For 10 crystals that contain aluminium I ran MACE-MPA-0 calculations in MACE. The table shows the resulting maximum zone-centre phonon frequency without LO shift, mean nearest-neighbour distance and density. The mean atomic mass isn't a calculated result. It follows directly from the formula.

```
crystal,mean atomic mass (u),"max. phonon at Γ, no LO shift (cm⁻¹)",mean nearest-neighbour distance (Å),density (g/cm³)
AlSb2AsP2 (I-4m2),67.9,355,2.5531,4.163
AlIn4As2P3 (Cm),72.9,395,2.5234,4.582
Al3Pt2 (P-3m1),94.2,335,2.5201,9.682
Al2Ga3Bi2P3 (R3m),77.4,417,2.4698,5.042
TiTa8AlC6 (P-6m2),99.7,641,2.2833,12.873
Y2ScAlO6 (P-6m2),34.6,812,2.0268,4.423
LiHf2AlO6 (Pmm2),48.7,824,1.9772,6.269
AlFeO3 (R32),26.2,555,1.9493,4.484
ScAl4InN6 (Cm),29.3,742,1.9442,4.032
Al2CuB6 (C2/m),20.3,622,1.9122,4.046
```

TiTa8AlC6 has the highest density in the table at 12.873 g/cm³, and ScAl4InN6 has the lowest density at 4.032 g/cm³. Crystals with a higher mean atomic mass mostly have a higher density as well, though not in every case. I'd point to AlSb2AsP2 and AlFeO3 as one exception. The mean atomic mass is 67.9 u for AlSb2AsP2 and 26.2 u for AlFeO3, while the density is 4.163 g/cm³ for AlSb2AsP2 and 4.484 g/cm³ for AlFeO3, so the density of AlSb2AsP2 is lower despite its higher mean atomic mass. The density of AlSb2AsP2 is lower than that of AlFeO3 despite its heavier atoms, simply because the volume per atom of AlSb2AsP2 is 27.083 Å³, against 9.690 Å³ for AlFeO3.